Values of minimum direct gap and volume per atom for 9 crystals that contain nitrogen. They were calculated in VASP 6.6.1 with SCAN.

| crystal | structure | minimum direct gap (eV) | volume per atom (Å³) |
|---|---|---|---|
| GaAlN2 | R-3m | 3.497 | 8.78 |
| Al3GaB2N6 | P3m1 | 4.072 | 9.10 |
| Ge3N4 | Fd-3m | 2.577 | 9.94 |
| LiMgN | half-Heusler | 3.131 | 10.09 |
| NbN | I4_1md | 0.848 | 10.82 |
| NaNO3 | R-3c | 3.796 | 11.80 |
| CaTaNO2 | P4mm | 2.735 | 13.38 |
| YIn5N6 | P31m | 0.766 | 15.96 |
| Al3P2N | P3m1 | 0.560 | 16.78 |

A larger volume per atom mostly goes with a smaller minimum direct gap in this table. NaNO3 goes against this: its volume per atom is larger than that of Ge3N4 (11.80 Å³ against 9.94 Å³), yet its minimum direct gap is larger (3.796 eV against 2.577 eV). The volume per atom of Al3P2N is 16.78 Å³, the largest here. The volume per atom of GaAlN2 is 8.78 Å³, the smallest here.